Computed density, band gap and mean nearest-neighbour distance for a set of crystals that contain mercury

Listed below are 8 crystals that contain mercury and their density, band gap and mean nearest-neighbour distance, each computed in Quantum ESPRESSO 7.5 with PBEsol. With PBEsol, band gaps are generally obtained smaller than in measurements.

| crystal | density (g/cm³) | band gap (eV) | mean nearest-neighbour distance (Å) |
|---|---|---|---|
| Mg5HgTe4Se2 (P3m1) | 4.413 | 0.639 | 2.68 |
| MgHgTe2 (P-4m2) | 5.858 | 0.562 | 2.80 |
| Mg2HgTe3 (P3m1) | 5.173 | 0.537 | 2.79 |
| Zn2HgTe3 (P3m1) | 6.566 | 0.215 | 2.66 |
| HgSn3 (P6_3/mmc) | 9.091 | 0.000 | 3.26 |
| MgZnCd2Hg2O6 (Cm) | 7.480 | 0.000 | 2.06 |
| CdHg2Te3 (Imm2) | 7.166 | 0.000 | 2.82 |
| HgRu2Si (P4/mmm) | 12.399 | 0.000 | 2.58 |

When the crystals are compared in pairs, the one with the higher density usually has the smaller band gap. This does not hold for MgHgTe2 compared with Mg2HgTe3. With a higher density, 5.858 g/cm³ versus 5.173 g/cm³, MgHgTe2 nonetheless has a larger band gap, 0.562 eV versus 0.537 eV. The 5 crystals that contain tellurium have a mean band gap of 0.391 eV, against 0.000 eV for the rest.